# Computed electron affinity, minimum direct gap and mean nearest-neighbour distance of films with (110) faces

Listed here are 13 films with (110) faces, each with its electron affinity, minimum direct gap and mean nearest-neighbour distance as calculated in VASP at the LDA level.

```json
[
  {"crystal": "ZrSnS4(110)", "crystal structure": "Imma", "film": "10.2 Å", "electron affinity (eV)": 5.25, "minimum direct gap (eV)": 1.1, "mean nearest-neighbour distance (Å)": 2.4381},
  {"crystal": "RbBr(110)", "crystal structure": "CsCl type", "film": "5.6 Å", "electron affinity (eV)": 1.79, "minimum direct gap (eV)": 3.7, "mean nearest-neighbour distance (Å)": 3.3789},
  {"crystal": "InAlN2(110)", "crystal structure": "I-42d", "film": "9.9 Å", "electron affinity (eV)": 4.53, "minimum direct gap (eV)": 1.2, "mean nearest-neighbour distance (Å)": 1.9078},
  {"crystal": "BeSe(110)", "crystal structure": "zinc blende", "film": "7.2 Å", "electron affinity (eV)": 3.77, "minimum direct gap (eV)": 3.0, "mean nearest-neighbour distance (Å)": 2.1541},
  {"crystal": "GaSb(110)", "crystal structure": "zinc blende", "film": "10.8 Å", "electron affinity (eV)": 4.29, "minimum direct gap (eV)": 0.7, "mean nearest-neighbour distance (Å)": 2.6113},
  {"crystal": "LiSi2N3(110)", "crystal structure": "Cmc2_1", "film": "4.6 Å", "electron affinity (eV)": 2.25, "minimum direct gap (eV)": 3.5, "mean nearest-neighbour distance (Å)": 1.7150},
  {"crystal": "ZrHfO4(110)", "crystal structure": "I4_1/a", "film": "5.3 Å", "electron affinity (eV)": 2.60, "minimum direct gap (eV)": 2.8, "mean nearest-neighbour distance (Å)": 2.0477},
  {"crystal": "CsCl(110)", "crystal structure": "CsCl type", "film": "14.0 Å", "electron affinity (eV)": 1.12, "minimum direct gap (eV)": 4.6, "mean nearest-neighbour distance (Å)": 3.4110},
  {"crystal": "Ta2O5(110)", "crystal structure": "Cmmm", "film": "7.3 Å", "electron affinity (eV)": 4.23, "minimum direct gap (eV)": 3.4, "mean nearest-neighbour distance (Å)": 1.8842},
  {"crystal": "In3SbP2(110)", "crystal structure": "–", "film": "12 Å, Sb at the surface", "electron affinity (eV)": 4.09, "minimum direct gap (eV)": 0.4, "mean nearest-neighbour distance (Å)": 2.5398},
  {"crystal": "SnPbSe2(110)", "crystal structure": "–", "film": "9 Å, Sn at the surface", "electron affinity (eV)": 4.38, "minimum direct gap (eV)": 0.8, "mean nearest-neighbour distance (Å)": 2.8067},
  {"crystal": "AlP(110)", "crystal structure": "zinc blende", "film": "3.9 Å", "electron affinity (eV)": 4.01, "minimum direct gap (eV)": 2.3, "mean nearest-neighbour distance (Å)": 2.2793},
  {"crystal": "ZrSiO4(110)", "crystal structure": "I4_1/amd", "film": "7.0 Å", "electron affinity (eV)": 3.85, "minimum direct gap (eV)": 4.3, "mean nearest-neighbour distance (Å)": 1.7159}
]
```

The electron affinity and the minimum direct gap broadly move in opposite directions here, with a larger electron affinity typically paired with a smaller minimum direct gap. InAlN2(110) and In3SbP2(110) break the pattern: InAlN2(110) has the larger electron affinity of the two (4.53 eV versus 4.09 eV), and still its minimum direct gap (1.2 eV) is larger than that of In3SbP2(110) (0.4 eV). A further exception is found in ZrSnS4(110) and GaSb(110), where ZrSnS4(110) has the larger electron affinity of the two (5.25 eV versus 4.29 eV) while its minimum direct gap (1.1 eV) is larger than that of GaSb(110) (0.7 eV). ZrSnS4(110) shows the largest electron affinity in this set, 5.25 eV, and CsCl(110) the smallest, 1.12 eV.